### Crystals with the half-Heusler structure compared by Poisson's ratio, shear modulus and Debye temperature

For 11 crystals with the half-Heusler structure, the Poisson's ratio, shear modulus and Debye temperature shown below come from calculations with PET-OMat-S, run in UPET.

\begin{tabular}{lrrr}
\hline
crystal & Poisson's ratio & shear modulus (GPa) & elastic Debye temperature (K) \\
\hline
MgAgSn & 0.3655 & 15.7 & 191 \\
LaPtBi & 0.3066 & 34.6 & 197 \\
MgCuSb & 0.2712 & 36.0 & 305 \\
LaNiBi & 0.2636 & 37.3 & 231 \\
LaNiSb & 0.2973 & 38.5 & 264 \\
TaInPt & 0.3403 & 55.8 & 251 \\
TbNiSb & 0.2380 & 60.3 & 312 \\
TmNiAs & 0.2556 & 63.8 & 331 \\
HfNiPb & 0.2659 & 65.9 & 282 \\
TaIrSn & 0.3372 & 68.6 & 277 \\
HfNiSn & 0.2537 & 78.0 & 340 \\
\hline
\end{tabular}

Looking at Poisson's ratio alone, MgAgSn leads with 0.3655, and TbNiSb trails with 0.2380. By and large, the higher the Poisson's ratio, the lower the Debye temperature. Not every pair fits. With a Poisson's ratio of 0.3372, TaIrSn is ahead of LaNiBi at 0.2636, but its Debye temperature of 277 K is higher than the 231 K of LaNiBi. The 6 crystals that contain nickel have a mean Poisson's ratio of 0.2623, the others one of 0.3242.